Calculated band gap and effective electron mass of crystals of three elements

For 9 crystals of three elements, the band gap and effective electron mass were calculated with PBE using Quantum ESPRESSO 7.5, and the results are given in the table. The crystal structures had previously been relaxed with r2SCAN. The column of mean atomic masses is given by the formula of each crystal rather than by the calculations.

| crystal | structure | mean atomic mass (u) | band gap (eV) | electron mass (mₑ) |
|---|---|---|---|---|
| CsAgCl2 | P-3m1 | 77.92 | 2.623 | 0.359 |
| KAgCl2 | P-3m1 | 54.47 | 2.650 | 0.387 |
| TiAl2Ru | F-43m | 50.73 | 0.473 | 0.420 |
| CaZrO3 | cubic perovskite | 35.86 | 3.354 | 0.521 |
| SiGeO4 | P-6m2 | 27.45 | 4.306 | 0.534 |
| CaTiO3 | cubic perovskite | 27.19 | 1.932 | 0.551 |
| ScAgO2 | R-3m | 46.21 | 2.160 | 0.581 |
| LaAgO2 | R-3m | 69.69 | 2.961 | 0.747 |
| Hf2GeO6 | P-3m1 | 58.40 | 2.337 | 0.898 |

Within this set, the effective electron mass cannot be inferred from the band gap, as no clear trend connects the two. The band gap is largest for SiGeO4 (4.306 eV) and smallest for TiAl2Ru (0.473 eV).